## Results for crystals of three elements: elastic constant C11, minimum optical phonon frequency and volume per atom

Below are calculated values of the elastic constant C11, minimum optical phonon frequency and volume per atom for 10 crystals of three elements. The method is MACE-MPA-0, and the program is MACE 0.3.16.

| crystal | structure | C11 (GPa) | min. optical phonon at Γ (cm⁻¹) | volume per atom (Å³) |
|---|---|---|---|---|
| Ta3Ru5W2 | P4/mmm | 414 | 32 | 15.599 |
| GaAgO2 | I-42d | 111 | 33 | 14.223 |
| LiInSe2 | P3m1 | 54 | 43 | 27.161 |
| Si2Ge3Pb | I-4m2 | 88 | 54 | 24.649 |
| Na6S5O | P3 | 48 | 61 | 22.652 |
| TaAl5Rh4 | P4/mmm | 328 | 67 | 14.133 |
| Al2NiAg | R3m | 138 | 73 | 15.049 |
| InCuPt2 | P4/mmm | 231 | 89 | 15.857 |
| Hf3CrN4 | Pm-3m | 419 | 102 | 11.147 |
| Fe3Co2Pt | P-3m1 | 347 | 119 | 12.611 |

The elastic constant C11 is highest for Hf3CrN4, with 419 GPa. It is lowest for Na6S5O, with 48 GPa. In most cases, a higher elastic constant C11 goes with a smaller volume per atom. Ta3Ru5W2 does not fit the pattern when set beside GaAgO2. Its elastic constant C11 is higher (414 GPa against 111 GPa). Its volume per atom is larger (15.599 Å³ against 14.223 Å³).